### Crystals that contain platinum, with computed shear modulus and formation energy

Listed below are the shear modulus and formation energy of 17 crystals that contain platinum. None of the values is taken from experiment: each was calculated with PET-OMAD-S, with UPET 0.3.1 used for the runs.

```
crystal,structure,shear modulus (GPa),formation energy (eV/atom)
Pt2BrN,P-4m2,26.72,0.44
AgAuPt2,C2/m,49.79,0.00
Cu6AuPt,Fm-3m,57.11,-0.10
Zn2Cd3Pt3,Pmm2,40.40,-0.23
GaPt6As,P4/mmm,51.05,-0.24
GaPt6Bi,P4/mmm,44.48,-0.25
ZnAgPt2,P4/mmm,50.98,-0.28
Pt4TeS3,I-42m,20.18,-0.30
PtWSi,Pnma,77.19,-0.33
Pt2RhTe6,C2/m,23.72,-0.39
Mg2CdPt,P6_3/mmc,19.58,-0.45
In2Pt,antifluorite,26.67,-0.47
Pt6SiGe2,P-6,34.16,-0.47
TaPt6SiGe,P-6,46.60,-0.48
Pt2SiGe,Pmn2_1,59.35,-0.62
Hf5Pt3Si8,Pm,55.98,-0.70
LaPt2,cubic Laves,56.09,-1.13
```

For the crystals listed here, the shear modulus cannot be predicted from the formation energy in any clear way. The formation energy ranges from -1.13 eV/atom for LaPt2 to 0.44 eV/atom for Pt2BrN.